Numerical results for crystals that contain manganese: density of states near the Fermi level and maximum atomic spin moment

For 7 crystals that contain manganese, the density of states near the Fermi level and maximum atomic spin moment were calculated with revPBE, using VASP, and are listed below. The geometries had been relaxed with PBEsol before the present calculations. The mean atomic mass is taken from the formula, not calculated.

```
crystal	mean atomic mass (u)	DOS within 0.2 eV of the Fermi level (states/eV per atom)	max. spin moment of an atom (μB)
Mn6GaSn (P-6m2)	64.76	1.24	1.65
LaMn2Si2 (I4/mmm)	60.99	0.59	1.88
LaMnSi (P4/nmm)	73.98	0.71	1.91
MnCo3 (R-3m)	57.93	1.09	2.84
MnInNiIr (F-43m)	105.17	0.60	3.59
MnInNiPt (F-43m)	105.88	0.58	3.71
LaMnAu2 (P4/mmm)	146.95	0.64	3.92
```

Across the table, the maximum atomic spin moment mostly increases with the mean atomic mass. The tendency does not hold for Mn6GaSn compared with MnCo3. Although the mean atomic mass of Mn6GaSn is higher, at 64.76 u against 57.93 u, its maximum atomic spin moment of 1.65 μB is smaller than the 2.84 μB of MnCo3. LaMnAu2 shows the largest maximum atomic spin moment in the table, 3.92 μB. The smallest maximum atomic spin moment, 1.65 μB, belongs to Mn6GaSn.